Computed density of states near the Fermi level and formation energy of crystals that contain antimony

I ran rev-vdW-DF2 calculations in Quantum ESPRESSO for 15 crystals that contain antimony, and the table gives the resulting density of states near the Fermi level and formation energy.

\begin{tabular}{lrr}
\hline
crystal & DOS within 0.2 eV of the Fermi level (states/eV per atom) & formation energy (eV/atom) \\
\hline
SbTeBr (P-6m2) & 0.7 & 0.0020 \\
GaSb (rock salt) & 0.6 & 0.0390 \\
WSbS3 (P3m1) & 0.6 & -0.1066 \\
CuGeSb2Te5 (P3m1) & 0.5 & -0.0564 \\
Al3SbSeS2 (Cm) & 0.4 & -0.3879 \\
GaBSbAs (R3m) & 0.4 & 0.2203 \\
GaBSb2N4 (Pmm2) & 0.3 & 0.4545 \\
AlGa3Sb2P2 (Cm) & 0.3 & -0.0123 \\
InBSb2 (Pmma) & 0.3 & 0.4749 \\
PdSb2S6 (C2/m) & 0.3 & -0.2105 \\
Ga3Sb2N (Immm) & 0.3 & 0.0780 \\
AlBSb2 (C2/m) & 0.3 & 0.3281 \\
Ga2SbBr (P-6m2) & 0.2 & -0.2102 \\
Ga2In2SbN3 (P3m1) & 0.2 & -0.1282 \\
B2SbN3 (Fmm2) & 0.1 & -0.1868 \\
\hline
\end{tabular}

At the upper end of the formation energy values is InBSb2 with 0.4749 eV/atom. At the lower end is Al3SbSeS2 with -0.3879 eV/atom. The formation energy and the density of states near the Fermi level vary largely independently of each other in these data. A mean formation energy of 0.2582 eV/atom is found for the 5 crystals that contain boron, compared with -0.0993 eV/atom for the remainder.